Effective electron mass, formation energy, effective hole mass and mean nearest-neighbour distance for a set of crystals of space group R3m

The table below lists the effective electron mass, formation energy, effective hole mass and mean nearest-neighbour distance of 13 crystals of space group R3m. All values were calculated with PBEsol in VASP.

```json
[
  {"crystal": "MgTiO3", "electron mass (mₑ)": 0.43, "formation energy (eV/atom)": -2.76, "hole mass (mₑ)": 1.458, "mean nearest-neighbour distance (Å)": 1.8695},
  {"crystal": "Ti3ZnCdO8", "electron mass (mₑ)": 0.63, "formation energy (eV/atom)": -2.49, "hole mass (mₑ)": 1.933, "mean nearest-neighbour distance (Å)": 1.9600},
  {"crystal": "Y2Sc2InN5", "electron mass (mₑ)": 0.33, "formation energy (eV/atom)": -1.52, "hole mass (mₑ)": 0.411, "mean nearest-neighbour distance (Å)": 2.3138},
  {"crystal": "Zn3CdSeS3", "electron mass (mₑ)": 0.14, "formation energy (eV/atom)": -0.71, "hole mass (mₑ)": 0.335, "mean nearest-neighbour distance (Å)": 2.3713},
  {"crystal": "LiBrO3", "electron mass (mₑ)": 0.82, "formation energy (eV/atom)": -0.67, "hole mass (mₑ)": 0.950, "mean nearest-neighbour distance (Å)": 1.7291},
  {"crystal": "Zn3CdSe3S", "electron mass (mₑ)": 0.10, "formation energy (eV/atom)": -0.65, "hole mass (mₑ)": 0.243, "mean nearest-neighbour distance (Å)": 2.4085},
  {"crystal": "Zn5TeSe2S2", "electron mass (mₑ)": 0.11, "formation energy (eV/atom)": -0.63, "hole mass (mₑ)": 0.251, "mean nearest-neighbour distance (Å)": 2.3949},
  {"crystal": "GaBN2", "electron mass (mₑ)": 0.43, "formation energy (eV/atom)": -0.60, "hole mass (mₑ)": 0.582, "mean nearest-neighbour distance (Å)": 1.6486},
  {"crystal": "Al7AsP6", "electron mass (mₑ)": 0.32, "formation energy (eV/atom)": -0.55, "hole mass (mₑ)": 0.396, "mean nearest-neighbour distance (Å)": 2.3734},
  {"crystal": "Zn2Cd2TeSe3", "electron mass (mₑ)": 0.06, "formation energy (eV/atom)": -0.53, "hole mass (mₑ)": 0.171, "mean nearest-neighbour distance (Å)": 2.5144},
  {"crystal": "Al2Ga3As5", "electron mass (mₑ)": 0.06, "formation energy (eV/atom)": -0.36, "hole mass (mₑ)": 0.129, "mean nearest-neighbour distance (Å)": 2.4542},
  {"crystal": "Al3In4As4P3", "electron mass (mₑ)": 0.06, "formation energy (eV/atom)": -0.30, "hole mass (mₑ)": 0.147, "mean nearest-neighbour distance (Å)": 2.4680},
  {"crystal": "Si7GeC8", "electron mass (mₑ)": 0.45, "formation energy (eV/atom)": -0.19, "hole mass (mₑ)": 0.622, "mean nearest-neighbour distance (Å)": 1.8907}
]
```

At the two ends of the range in mean nearest-neighbour distance are Zn2Cd2TeSe3, with 2.5144 Å, and GaBN2, with 1.6486 Å. Looking down the table, one sees that the mean nearest-neighbour distance mostly runs opposite to the effective electron mass: crystals with a larger effective electron mass usually have a smaller mean nearest-neighbour distance. A comparison of Ti3ZnCdO8 with GaBN2 runs against this tendency: Ti3ZnCdO8 has a larger effective electron mass (0.63 mₑ against 0.43 mₑ), and yet its mean nearest-neighbour distance, 1.9600 Å, is larger than the 1.6486 Å of GaBN2. These calculations say nothing about whether each crystal can be made. Some of them exist only on paper so far.